Here we give the electron affinity and minimum direct gap for 14 films with (11-20) faces that contain sulfur. These are calculated values, obtained with PBE in CP2K. The atomic positions and cell shapes had already been relaxed with PBEsol, not with the method used for these calculations.

| crystal | crystal structure | film | electron affinity (eV) | minimum direct gap (eV) |
|---|---|---|---|---|
| AlInS3(11-20) | R3c | 9.4 Å | 4.693 | 1.4 |
| ZnCdSeS(11-20) | P3m1 | 6.1 Å | 3.803 | 2.1 |
| Hg2SeS(11-20) | P3m1 | 4.3 Å | 3.969 | 1.5 |
| NaYSO(11-20) | P3m1 | 6.4 Å | 2.094 | 2.8 |
| SnPbSeS(11-20) | P3m1 | 8.2 Å | 3.850 | 1.1 |
| YNbSN2(11-20) | P-6m2 | 7.3 Å | 4.814 | 0.8 |
| ZnCd2Te2S(11-20) | P3m1 | 8.6 Å | 3.720 | 1.6 |
| ZnHgS2(11-20) | P3m1 | 7.9 Å | 4.320 | 1.6 |
| GeSn2Te2S(11-20) | P3m1 | 6.3 Å | 4.062 | 0.5 |
| Zn5Se2S3(11-20) | R3m | 3.9 Å | 2.871 | 3.0 |
| Pb5Se2S3(11-20) | R-3m | 4.2 Å | 3.152 | 1.7 |
| Pb5SeS4(11-20) | R-3m | 4.2 Å | 3.042 | 1.7 |
| Zn2SeS(11-20) | P3m1 | 5.8 Å | 3.439 | 2.6 |
| Pb3TeSeS(11-20) | P3m1 | 10.9 Å | 3.887 | 0.9 |

Sorting the table by minimum direct gap shows the electron affinity mostly decreasing as the minimum direct gap increases. ZnHgS2(11-20) goes against the trend when set beside SnPbSeS(11-20). Its minimum direct gap is larger, 1.6 eV against 1.1 eV, while its electron affinity is larger, 4.320 eV against 3.850 eV. Mean minimum direct gap: 1.0 eV for the 3 crystals that contain tellurium, 1.8 eV for all others. The largest minimum direct gap in the table, 3.0 eV, is found for Zn5Se2S3(11-20). At the other end, GeSn2Te2S(11-20) has the smallest minimum direct gap, 0.5 eV.